Computed band gap and surface energy for films with (010) faces that contain oxygen

The band gap and surface energy in this table rest on calculations with PBE in GPAW and cover 10 films with (010) faces that contain oxygen.

| crystal | crystal structure | film | band gap (eV) | surface energy (J/m²) |
|---|---|---|---|---|
| TaVO4(010) | Cmmm | 6.7 Å | 0.000 | 0.399 |
| YTaO4(010) | P2/c | 5.5 Å | 4.678 | 0.530 |
| Bi4PClO4(010) | C2/m | 5.8 Å | 0.000 | 0.535 |
| Mg4CdO5(010) | Immm | 4.4 Å | 2.130 | 0.697 |
| ZnAg2SnO4(010) | C2/m | 6.4 Å | 0.445 | 0.755 |
| MgZnO2(010) | Pmc2_1 | 5.7 Å | 2.342 | 0.860 |
| Sc2TiSiO7(010) | Cm | 8.8 Å | 3.836 | 1.149 |
| GeO2(010) | Pbcn | 10.8 Å | 1.274 | 1.288 |
| Al2O3(010) | Pnnm | 19.4 Å | 3.255 | 1.569 |
| ZrHf3O8(010) | Immm | 3.4 Å | 0.000 | 2.034 |

The table reveals no clear link between the surface energy and the band gap. The table places ZrHf3O8(010) at the top in surface energy with 2.034 J/m² and TaVO4(010) at the bottom with 0.399 J/m².